Films with (110) faces and their surface energy and mean nearest-neighbour distance

Calculated values of surface energy and mean nearest-neighbour distance are reported here for 10 films with (110) faces. They were obtained with UPET 0.3.1 at the PET-OMat-S level.

\begin{tabular}{lrrrr}
\hline
crystal & crystal structure & film & surface energy (J/m²) & mean nearest-neighbour distance (Å) \\
\hline
Fe(110) & bcc & 10.0 Å & 2.6 & 2.45 \\
AlCu(110) & P4/mmm & 6.2 Å & 1.2 & 2.59 \\
Fe2CoAu(110) & Pmmm & 4.3 Å & 1.5 & 2.45 \\
Fe2CoNi(110) & Pmmm & 6.2 Å & 2.1 & 2.47 \\
Li2SnPb(110) & Heusler & 5.0 Å & 0.4 & 3.01 \\
Si(110) & I4\_1/amd & 6.7 Å & 1.1 & 2.44 \\
AlNi(110) & CsCl type & 12.1 Å & 1.6 & 2.47 \\
TiN(110) & rock salt & 9.0 Å & 2.6 & 2.05 \\
W6Mo(110) & C2/m & 8.6 Å & 3.4 & 2.64 \\
W5Mo2(110) & C2/m & 12.9 Å & 3.3 & 2.67 \\
\hline
\end{tabular}

The values of mean nearest-neighbour distance span the interval between 2.05 Å, for TiN(110), and 3.01 Å, for Li2SnPb(110). No clear relation between the mean nearest-neighbour distance and the surface energy is apparent in this table. With a mean nearest-neighbour distance of 2.45 Å for Fe(110) and 2.44 Å for Si(110), the two crystals are almost equal in this respect, but the surface energy is 2.6 J/m² for Fe(110) and 1.1 J/m² for Si(110).